### Data set of crystals of space group P-43m with Poisson's ratio, mean nearest-neighbour distance, bulk modulus and transverse speed of sound

With PET-MAD-S 1.6 in UPET, the Poisson's ratio, mean nearest-neighbour distance, bulk modulus and transverse speed of sound were calculated for 7 crystals of space group P-43m. The table collects the results.

```
crystal,Poisson's ratio,mean nearest-neighbour distance (Å),bulk modulus (GPa),transverse speed of sound (km/s)
Hg4Se3S,0.375,2.62,48.3,1.30
CuAg3Br4,0.453,2.54,35.3,0.81
Si7Sn,0.251,2.40,78.7,3.95
AlGa3P4,0.243,2.36,78.7,3.64
Ti4GeC3,0.429,2.11,134.8,2.21
Mg4SnN4,0.193,2.08,116.3,4.82
InB3N4,0.302,1.71,287.9,5.00
```

The largest mean nearest-neighbour distance in the table belongs to Hg4Se3S, at 2.62 Å, and the smallest to InB3N4, at 1.71 Å. As a tendency, bulk modulus drops as mean nearest-neighbour distance grows. Entries with a larger mean nearest-neighbour distance generally show a lower bulk modulus. Against this tendency, Hg4Se3S has a larger mean nearest-neighbour distance than CuAg3Br4 (2.62 Å against 2.54 Å) but a higher bulk modulus (48.3 GPa against 35.3 GPa).